**Memo on density and volume per atom of crystals of 5 elements**

The table below lists the density and volume per atom of 15 crystals of 5 elements, which I calculated with PBEsol in the unnamed plane-wave code. The column with the mean atomic mass comes from the formula alone.

| crystal | structure | density (g/cm³) | volume per atom (Å³) | mean atomic mass (u) |
|---|---|---|---|---|
| Zr2HfSnTe2O6 | Fmm2 | 6.0 | 19.103 | 69 |
| BaSrCa2Sb2O | Imm2 | 4.6 | 28.862 | 81 |
| Co3Ni3Sn4Te2S2 | Cm | 8.2 | 16.670 | 82 |
| Tl8Te2SeC4S | R3m | 8.5 | 24.973 | 128 |
| Ni2PdPtSi3Ge | Pm | 8.8 | 13.618 | 72 |
| Zn4Cd8Te4SeS7 | P1 | 5.3 | 25.851 | 82 |
| In4Ni3Cu2Ag2Pd5 | Cm | 10.5 | 14.864 | 94 |
| Ba3SrZr2Nb2O12 | I4mm | 6.3 | 13.931 | 53 |
| ZrHfTi3MoN6 | Cm | 8.0 | 10.204 | 49 |
| BaSr3Zr2Sn2O12 | I4mm | 6.1 | 13.885 | 51 |
| HfSiGe4Sn2O16 | P1 | 4.2 | 16.475 | 41 |
| ZnCu2GeTe2Se2 | P1 | 5.9 | 23.867 | 85 |
| HfTaNbVC4 | R3m | 10.7 | 10.718 | 69 |
| Ni2PdIrSi2Ge2 | Pm | 9.3 | 13.788 | 77 |
| Mn2Fe2CoNiPt2 | Pc | 12.1 | 12.563 | 91 |

- In general, a larger volume per atom goes with a lower density in this set, with some exceptions.
- One exception is In4Ni3Cu2Ag2Pd5: its volume per atom is larger than that of ZrHfTi3MoN6 (14.864 Å³ against 10.204 Å³), yet its density is higher (10.5 g/cm³ against 8.0 g/cm³).
- The mean atomic mass of In4Ni3Cu2Ag2Pd5 is 94 u, while that of ZrHfTi3MoN6 is 49 u. This is why In4Ni3Cu2Ag2Pd5 is denser than ZrHfTi3MoN6 despite its larger volume per atom.
- The same happens with Tl8Te2SeC4S and BaSr3Zr2Sn2O12. Although Tl8Te2SeC4S has the larger volume per atom (24.973 Å³ versus 13.885 Å³), its density is higher: 8.5 g/cm³ against 6.1 g/cm³ for BaSr3Zr2Sn2O12.
- Tl8Te2SeC4S takes up more volume per atom than BaSr3Zr2Sn2O12, yet it is denser. Its atoms are heavier on average (128 u against 51 u), and that explains it.
- Of all entries, Mn2Fe2CoNiPt2 shows the highest density (12.1 g/cm³), while HfSiGe4Sn2O16 shows the lowest density (4.2 g/cm³).

Calculations of this kind cannot tell me whether every crystal here can be made, and some are known only on paper.